This table covers 7 crystals that contain phosphorus. The columns give isotopically pure lattice thermal conductivity at 300 K and minimum optical phonon frequency, calculated with r2SCAN in the unnamed code. The mean atomic mass follows directly from the formula. It was not calculated.

\begin{tabular}{lrrrr}
\hline
crystal & structure & mean atomic mass (u) & lattice thermal conductivity at 300 K, single isotopes (W/(m K)) & min. optical phonon at Γ (cm⁻¹) \\
\hline
GaIn4Sb2P3 & Imm2 & 86.5 & 10.72 & 34 \\
Ga6SbAs3P2 & P3m1 & 68.9 & 24.20 & 38 \\
In3Sb2P & Imm2 & 103.2 & 12.35 & 43 \\
GaIn4As2P3 & Imm2 & 77.2 & 20.54 & 47 \\
Ga2In2AsP3 & Pmm2 & 67.1 & 29.87 & 59 \\
Al5InP6 & C222 & 36.3 & 33.28 & 95 \\
GaAlP2 & I-42d & 39.7 & 45.72 & 121 \\
\hline
\end{tabular}

Sorted by minimum optical phonon frequency, the crystals show a mostly rising isotopically pure lattice thermal conductivity at 300 K. A crystal with a higher minimum optical phonon frequency usually has a higher isotopically pure lattice thermal conductivity at 300 K. In3Sb2P and Ga6SbAs3P2 break the trend. The minimum optical phonon frequency is higher for In3Sb2P (43 cm⁻¹) than for Ga6SbAs3P2 (38 cm⁻¹). The isotopically pure lattice thermal conductivity at 300 K is lower for In3Sb2P (12.35 W/(m K)) than for Ga6SbAs3P2 (24.20 W/(m K)). The minimum optical phonon frequency is highest for GaAlP2 (121 cm⁻¹) and lowest for GaIn4Sb2P3 (34 cm⁻¹). Split the table by whether the crystals contain antimony. The 3 that do have a mean minimum optical phonon frequency of 38 cm⁻¹. The others have a mean of 80 cm⁻¹.